This table covers 18 point defects in crystals that contain selenium. It shows change in volume per atom and distance to the site's neighbours. Each value is an r2SCAN+D3(BJ) result from the unnamed code.

```json
[
  {"crystal": "Bi2Se3", "crystal structure": "R-3m", "defect": "Cl-doped, cell of 35 atoms", "change in volume (%)": 0.75, "mean distance to neighbours (Å)": 3.158},
  {"crystal": "ZrSe3", "crystal structure": "P2_1/m", "defect": "16.7% Bi", "change in volume (%)": 3.70, "mean distance to neighbours (Å)": 3.054},
  {"crystal": "Sb8Se3", "crystal structure": "R-3m", "defect": "Te-doped, cell of 33 atoms", "change in volume (%)": 1.11, "mean distance to neighbours (Å)": 3.008},
  {"crystal": "NbWTeSe3", "crystal structure": "P3m1", "defect": "Sb-doped, cell of 24 atoms", "change in volume (%)": 0.39, "mean distance to neighbours (Å)": 2.812},
  {"crystal": "HfSe2", "crystal structure": "CdI2 type", "defect": "5.56% In", "change in volume (%)": -0.06, "mean distance to neighbours (Å)": 2.746},
  {"crystal": "TiSe5", "crystal structure": "Cmcm", "defect": "5% Te", "change in volume (%)": 1.45, "mean distance to neighbours (Å)": 2.709},
  {"crystal": "Ga3InTeSe3", "crystal structure": "P3m1", "defect": "8.33% Bi", "change in volume (%)": 1.59, "mean distance to neighbours (Å)": 2.678},
  {"crystal": "InSe", "crystal structure": "P6_3/mmc", "defect": "Cd-doped, cell of 32 atoms", "change in volume (%)": -0.75, "mean distance to neighbours (Å)": 2.669},
  {"crystal": "TiSe2", "crystal structure": "CdI2 type", "defect": "Mg-doped, cell of 27 atoms", "change in volume (%)": 0.07, "mean distance to neighbours (Å)": 2.649},
  {"crystal": "Zr2TeSe2S", "crystal structure": "P3m1", "defect": "As-doped, cell of 36 atoms", "change in volume (%)": 0.31, "mean distance to neighbours (Å)": 2.617},
  {"crystal": "GaSe", "crystal structure": "P-6m2", "defect": "Li-doped, cell of 32 atoms", "change in volume (%)": 0.63, "mean distance to neighbours (Å)": 2.602},
  {"crystal": "Pt5Te2Se8", "crystal structure": "P3m1", "defect": "Cl-doped, cell of 60 atoms", "change in volume (%)": 0.44, "mean distance to neighbours (Å)": 2.593},
  {"crystal": "NbSn2Se3S3", "crystal structure": "P3m1", "defect": "As-doped, cell of 36 atoms", "change in volume (%)": -0.16, "mean distance to neighbours (Å)": 2.574},
  {"crystal": "WSe2", "crystal structure": "P6_3/mmc", "defect": "12.5% Rh", "change in volume (%)": 0.51, "mean distance to neighbours (Å)": 2.558},
  {"crystal": "W2Mo3Se7S3", "crystal structure": "Cm", "defect": "Cl-doped, cell of 30 atoms", "change in volume (%)": 0.35, "mean distance to neighbours (Å)": 2.529},
  {"crystal": "Ga3Se2S", "crystal structure": "P3m1", "defect": "As-doped, cell of 36 atoms", "change in volume (%)": -0.83, "mean distance to neighbours (Å)": 2.377},
  {"crystal": "SrCuSeF", "crystal structure": "P4/nmm", "defect": "S-doped, cell of 32 atoms", "change in volume (%)": -0.87, "mean distance to neighbours (Å)": 2.376},
  {"crystal": "Ga2Tl2Se3S", "crystal structure": "P3m1", "defect": "8.33% P", "change in volume (%)": -1.24, "mean distance to neighbours (Å)": 2.344}
]
```

Of all the crystals here, Cl-doped Bi2Se3 has the largest distance to the site's neighbours. Its value is 3.158 Å. The smallest distance to the site's neighbours is that of Ga2Tl2Se3S with 8.33% P, 2.344 Å. In most cases, the distance to the site's neighbours is larger when the change in volume per atom is larger. This is a tendency, not a law. Li-doped GaSe goes against this. Its change in volume per atom is larger than that of HfSe2 with 5.56% In, 0.63 % against -0.06 %. Yet its distance to the site's neighbours is smaller: 2.602 Å against 2.746 Å.